## Films with (010) faces and their work function and density of states near the Fermi level

The table below lists the work function and density of states near the Fermi level of 13 films with (010) faces, calculated with r2SCAN in VASP. All structures had first been relaxed with a separate method, PBEsol.

| crystal | crystal structure | film | work function (eV) | DOS within 0.2 eV of the Fermi level (states/eV per atom) |
|---|---|---|---|---|
| Ti2SiGe(010) | P-6m2 | 7.0 Å | 3.425 | 0.93 |
| W3Mo(010) | Immm | 4.5 Å | 4.607 | 0.89 |
| TiTaSi2(010) | P-6m2 | 7.3 Å | 3.492 | 0.72 |
| Fe3Co(010) | Immm | 4.0 Å | 4.811 | 0.71 |
| WSiGe(010) | Cm | 6.9 Å | 4.359 | 0.63 |
| Pd7Se2(010) | P2_1/c | 8.0 Å | 4.970 | 0.61 |
| HfWO4(010) | Pmmm | 3.4 Å | 4.718 | 0.44 |
| NiSi2P3(010) | Imm2 | 11.1 Å | 5.724 | 0.40 |
| Zr2VCN2(010) | Imm2 | 9.0 Å | 2.827 | 0.35 |
| Si4GeC(010) | Imm2 | 3.7 Å | 4.767 | 0.35 |
| MoSi2C3(010) | Imm2 | 14.4 Å | 5.228 | 0.34 |
| Ca2CuO3(010) | Immm | 5.7 Å | 3.725 | 0.29 |
| CoPtSiGe(010) | Pmc2_1 | 18.1 Å | 4.664 | 0.29 |

Compare Fe3Co(010) and HfWO4(010): the work function is almost equal (4.811 eV against 4.718 eV), while the density of states near the Fermi level is 0.71 states/eV per atom against 0.44 states/eV per atom. Compare the work function and density of states near the Fermi level columns: no clear pattern links them. Averaged over the 3 crystals that contain carbon, the density of states near the Fermi level is 0.35 states/eV per atom. The remaining crystals average 0.59 states/eV per atom.